## Crystals of space group Cm: density and mean nearest-neighbour distance

This table gives 16 crystals of space group Cm with their density and mean nearest-neighbour distance, calculated in VASP with PBEsol.

```json
[
  {"crystal": "TaWO3", "density (g/cm³)": 12.386, "mean nearest-neighbour distance (Å)": 2.0618},
  {"crystal": "CoNiPt6Si8", "density (g/cm³)": 11.140, "mean nearest-neighbour distance (Å)": 2.3527},
  {"crystal": "FeCo4Pd", "density (g/cm³)": 9.732, "mean nearest-neighbour distance (Å)": 2.4453},
  {"crystal": "FePd3B4", "density (g/cm³)": 8.689, "mean nearest-neighbour distance (Å)": 1.9377},
  {"crystal": "Zr2SiGe3", "density (g/cm³)": 6.813, "mean nearest-neighbour distance (Å)": 2.6362},
  {"crystal": "Cd3HgSe4", "density (g/cm³)": 6.228, "mean nearest-neighbour distance (Å)": 2.6397},
  {"crystal": "In3AsPN", "density (g/cm³)": 5.689, "mean nearest-neighbour distance (Å)": 2.3378},
  {"crystal": "ZnCoSe2", "density (g/cm³)": 5.660, "mean nearest-neighbour distance (Å)": 2.3495},
  {"crystal": "BaSrTi2O6", "density (g/cm³)": 5.606, "mean nearest-neighbour distance (Å)": 2.0579},
  {"crystal": "Ga3InSb3P", "density (g/cm³)": 5.393, "mean nearest-neighbour distance (Å)": 2.5340},
  {"crystal": "GaInSbP", "density (g/cm³)": 5.247, "mean nearest-neighbour distance (Å)": 2.4852},
  {"crystal": "GaIn3As2P2", "density (g/cm³)": 5.123, "mean nearest-neighbour distance (Å)": 2.4781},
  {"crystal": "MgZnGe2O6", "density (g/cm³)": 5.002, "mean nearest-neighbour distance (Å)": 1.8078},
  {"crystal": "MgZn2CdSe2S2", "density (g/cm³)": 4.414, "mean nearest-neighbour distance (Å)": 2.3963},
  {"crystal": "Al2B2SbAsP2", "density (g/cm³)": 3.913, "mean nearest-neighbour distance (Å)": 2.1347},
  {"crystal": "Al3AsP2", "density (g/cm³)": 2.837, "mean nearest-neighbour distance (Å)": 2.3824}
]
```

Density and mean nearest-neighbour distance are not clearly related here. The mean nearest-neighbour distance of Cd3HgSe4, 2.6397 Å, is the largest in the table. That of MgZnGe2O6, 1.8078 Å, is the smallest. These calculations do not show whether all of these crystals can be made. Some exist only on paper.